Using CP2K at the LDA level, the volume per atom and effective hole mass were computed for 17 crystals of space group I-4m2, and the table below reports them.

```
crystal,volume per atom (Å³),hole mass (mₑ)
Mg2Zn2CdTe5,30.8,0.260
MgCd4Te3Se2,30.7,0.171
AlGa2SbP2,22.3,0.164
AlGa2In2P5,21.8,0.203
TiSi4Sn3S16,21.4,1.052
Al3AsP2,20.7,0.306
Zn2CdS3,20.5,0.313
Ga2CuPS2,18.5,0.235
AlB2As3,16.0,0.246
AlB2AsP2,14.6,0.282
Sc2AlN3,12.6,3.787
Si2SnC3,11.6,0.471
Mg2Zn3O5,11.6,0.817
AlGa4N5,11.0,0.442
VInSi2O8,9.9,2.046
VGaSi2O8,9.2,1.676
Si2C3,9.1,0.601
```

In general, a larger effective hole mass goes along with a smaller volume per atom in these crystals, with some exceptions. The comparison between TiSi4Sn3S16 and AlB2AsP2 departs from this pattern, since TiSi4Sn3S16 has the larger effective hole mass, 1.052 mₑ against 0.282 mₑ, while its volume per atom is larger, 21.4 Å³ against 14.6 Å³. The comparison of Sc2AlN3 with Si2C3 gives another exception. Although the effective hole mass of Sc2AlN3 is larger at 3.787 mₑ, against 0.601 mₑ for Si2C3, its volume per atom of 12.6 Å³ is larger than the 9.1 Å³ found for Si2C3.